Values: density and mean nearest-neighbour distance of 8 crystals of space group Cmce, obtained from SevenNet-0 calculations run in SevenNet.

<table>
<tr><th>crystal</th><th>density (g/cm³)</th><th>mean nearest-neighbour distance (Å)</th></tr>
<tr><td>YBi2</td><td>9.1</td><td>3.20</td></tr>
<tr><td>Ag2Te</td><td>7.8</td><td>2.90</td></tr>
<tr><td>NiGe2</td><td>7.4</td><td>2.51</td></tr>
<tr><td>Sn</td><td>7.0</td><td>3.28</td></tr>
<tr><td>YSn2</td><td>6.6</td><td>3.09</td></tr>
<tr><td>InCu3O2</td><td>6.3</td><td>1.92</td></tr>
<tr><td>LaSO</td><td>5.3</td><td>2.30</td></tr>
<tr><td>BaSiN2</td><td>5.1</td><td>2.02</td></tr>
</table>

Crystals with a higher density mostly have a larger mean nearest-neighbour distance as well. Ag2Te goes against this: its density is higher than that of Sn (7.8 g/cm³ against 7.0 g/cm³), yet its mean nearest-neighbour distance is smaller (2.90 Å against 3.28 Å). The highest density belongs to YBi2 (9.1 g/cm³), the lowest to BaSiN2 (5.1 g/cm³).